The values in the table were obtained from PBEsol calculations in CP2K and cover the formation energy, density of states near the Fermi level, mean nearest-neighbour distance and density of 20 crystals of three elements.

```
crystal	structure	formation energy (eV/atom)	DOS within 0.2 eV of the Fermi level (states/eV per atom)	mean nearest-neighbour distance (Å)	density (g/cm³)
CsSbP2	Fd-3m	0.519	0.86	3.07	2.740
KSbP2	Fd-3m	0.672	0.87	3.07	1.933
Na6SiTe	Pmmm	-0.129	0.27	2.92	1.611
AuPdSn4	P4/mmm	-0.241	0.42	2.86	8.770
Lu2Pd2Pb	P4/mbm	-0.810	0.54	2.86	12.149
ZnHg2Pd	Pmm2	-0.110	0.33	2.78	13.476
TaNbMo2	P4/mmm	-0.169	0.59	2.77	11.776
ZnPdPb2	Pmm2	0.008	0.39	2.77	10.183
Li2InPd	F-43m	-0.483	0.37	2.74	6.152
TiTaW2	P4mm	-0.009	1.12	2.73	15.294
TlAgSe2	I-4m2	0.028	0.57	2.73	8.036
In3NiPd	P3m1	-0.327	0.32	2.69	9.037
In3NiCu	P3m1	-0.095	0.22	2.63	8.511
Ti4Si3Ge	P2/m	-0.588	0.52	2.60	4.922
VAlFe2	Heusler	-0.401	0.10	2.45	6.973
Ti3Co4Ag	R-3m	-0.248	0.81	2.44	7.996
TaCr3Si4	R3	-0.308	0.89	2.35	7.226
CoNiSi2	Pmc2_1	-0.565	0.34	2.26	6.181
TiV2N3	I4/mmm	-1.506	0.70	2.02	6.045
NbWO4	Cmmm	-2.278	0.47	1.98	8.339
```

The formation energy did not follow the density of states near the Fermi level in any clear way across these crystals. TiTaW2 gave the highest density of states near the Fermi level of all the crystals listed (1.12 states/eV per atom), and VAlFe2 gave the lowest density of states near the Fermi level (0.10 states/eV per atom). The 3 crystals that contain tantalum had a mean density of states near the Fermi level of 0.87 states/eV per atom, against 0.48 states/eV per atom for the remaining crystals.